Below are the density and volume per atom of 9 crystals of space group Pa-3 that contain selenium. The values come from MACE-MPA-0 calculations done in MACE 0.3.16, not from measurement. The mean atomic mass is listed for reference and follows from the formula, not from any calculation.

<table>
<tr><th>crystal</th><th>density (g/cm³)</th><th>mean atomic mass (u)</th><th>volume per atom (Å³)</th></tr>
<tr><td>PdSe2</td><td>7.17</td><td>88</td><td>20.42</td></tr>
<tr><td>SnSe2O6</td><td>4.19</td><td>41</td><td>16.42</td></tr>
<tr><td>IrSe2</td><td>10.39</td><td>117</td><td>18.65</td></tr>
<tr><td>FeSe2</td><td>7.43</td><td>71</td><td>15.92</td></tr>
<tr><td>MoSe2</td><td>7.17</td><td>85</td><td>19.59</td></tr>
<tr><td>PtSe2</td><td>9.78</td><td>118</td><td>19.98</td></tr>
<tr><td>HgSe2</td><td>7.36</td><td>120</td><td>26.95</td></tr>
<tr><td>RuSe2</td><td>7.89</td><td>86</td><td>18.18</td></tr>
<tr><td>OsSe2</td><td>10.77</td><td>116</td><td>17.90</td></tr>
</table>

At the top of the range in volume per atom sits HgSe2 with 26.95 Å³, and at the bottom FeSe2 with 15.92 Å³. In most cases, the crystal with the larger volume per atom also has the higher mean atomic mass. An example that does not fit is MoSe2, whose volume per atom (19.59 Å³) is larger than that of OsSe2 (17.90 Å³), although its mean atomic mass (85 u) is lower than that of OsSe2 (116 u). MoSe2 and PtSe2 have nearly the same volume per atom (19.59 Å³ and 19.98 Å³), but clearly different mean atomic mass: 85 u against 118 u.